### Table of minimum direct gaps for crystals of two elements

The table lists minimum direct gaps for 8 crystals of two elements, calculated with M11 in VASP. The calculations used structures previously relaxed with r2SCAN+D3(BJ). The mean atomic mass derives from the composition alone and was not part of the calculations.

| crystal | minimum direct gap (eV) | mean atomic mass (u) |
|---|---|---|
| CF4 (C2/c) | 17.453 | 17.60 |
| SiF4 (C2/c) | 16.332 | 20.82 |
| GeF4 (C2/c) | 14.128 | 29.72 |
| SnF4 (C2/c) | 11.349 | 38.94 |
| BeSe (zinc blende) | 9.758 | 43.99 |
| BeSe (NiAs type) | 7.533 | 43.99 |
| BeSe (wurtzite) | 9.565 | 43.99 |
| BeSe (P-3m1) | 9.500 | 43.99 |

Where the minimum direct gap is larger, the mean atomic mass is mostly lower.